Results for crystals of space group Pm that contain platinum: lattice parameter b and lattice parameter a

The table lists lattice parameter b and lattice parameter a for 8 crystals of space group Pm that contain platinum, calculated with PBE in CP2K 2026.2.

| crystal | b (Å) | a (Å) |
|---|---|---|
| Zr4PtSi3 | 3.828 | 5.40 |
| Zr2PtWSi4 | 3.733 | 5.28 |
| Hf2PtWSi4 | 3.700 | 5.21 |
| Ti2PtWSi4 | 3.667 | 4.83 |
| Pd3Pt5Si8 | 3.599 | 5.64 |
| NiPt3Si4 | 3.574 | 5.50 |
| Pd3PtSi4 | 3.545 | 5.63 |
| Al5CuPt2 | 3.137 | 4.47 |

Sorting the entries by lattice parameter a does not produce any recognizable order in lattice parameter b. The largest value of lattice parameter a is found for Pd3Pt5Si8, the smallest for Al5CuPt2. The two values are 5.64 Å and 4.47 Å.